Table of density of states at the Fermi level, Fermi velocity, maximum zone-centre phonon frequency without LO shift and lattice parameter a for crystals with the rock-salt structure

This table holds density of states at the Fermi level, Fermi velocity, maximum zone-centre phonon frequency without LO shift and lattice parameter a for 8 crystals with the rock-salt structure. The values come from optB86b-vdW calculations run in VASP.

```
crystal  DOS at the Fermi level (states/eV per atom)  mean Fermi velocity (×10⁵ m/s)  max. phonon at Γ, no LO shift (cm⁻¹)  a (Å)
ZrN                                            0.336                            10.2                                 494.8   4.58
HfN                                            0.309                            10.8                                 502.7   4.52
NbC                                            0.373                             8.0                                 531.4   4.47
TaC                                            0.322                             9.5                                 549.7   4.47
TiC                                            0.153                             5.6                                 525.9   4.32
TiN                                            0.423                             7.0                                 526.9   4.23
VC                                             0.568                             4.6                                 556.2   4.14
CrN                                            1.596                             1.9                                 290.4   4.11
```

The maximum zone-centre phonon frequency without LO shift ranges from 290.4 cm⁻¹ for CrN up to 556.2 cm⁻¹ for VC. The lattice parameters a do not follow the maximum zone-centre phonon frequencies without LO shift in any recognisable pattern. A mean maximum zone-centre phonon frequency without LO shift of 540.8 cm⁻¹ holds for the 4 crystals that contain carbon, compared with 453.7 cm⁻¹ for the others. Replacing one element by its heavier group neighbours, as in TiN 526.9 cm⁻¹, ZrN 494.8 cm⁻¹, HfN 502.7 cm⁻¹, moves the maximum zone-centre phonon frequency without LO shift in both directions.